## Crystals that contain niobium: elastic constant C12 and volume per atom

I calculated the elastic constant C12 and volume per atom of 11 crystals that contain niobium with optB88-vdW in CP2K, and the table below lists the results.

| crystal | structure | C12 (GPa) | volume per atom (Å³) |
|---|---|---|---|
| NbN | NiAs type | 257.82 | 10.778 |
| TaNbC2 | P4/mmm | 224.33 | 11.301 |
| NbMo3 | P4/mmm | 144.70 | 16.462 |
| NbP | I4_1md | 136.53 | 16.205 |
| NbN | rock salt | 132.82 | 10.972 |
| NbAs | I4_1md | 130.12 | 18.015 |
| NbP | WC type | 111.23 | 16.310 |
| NbZn3 | Cu3Au type | 85.81 | 15.411 |
| NbWMo2S8 | P-6m2 | 62.95 | 18.560 |
| NbWSe2S2 | P3m1 | 52.60 | 20.490 |
| NbWTe2Se2 | P3m1 | 36.05 | 25.084 |

I get the lowest elastic constant C12 for NbWTe2Se2 (36.05 GPa) and the highest elastic constant C12 for NbN (NiAs type) (257.82 GPa). Crystals with a larger volume per atom mostly have a lower elastic constant C12, though not in every case.

NbMo3 and NbZn3 do not fit the trend: volume per atom 16.462 Å³ against 15.411 Å³, yet elastic constant C12 144.70 GPa against 85.81 GPa, so the elastic constant C12 of NbMo3 is higher. For NbN (NiAs type) and NbN (rock salt) the volume per atom is almost the same (10.778 Å³, 10.972 Å³). The elastic constant C12 is not: 257.82 GPa for NbN (NiAs type), 132.82 GPa for NbN (rock salt).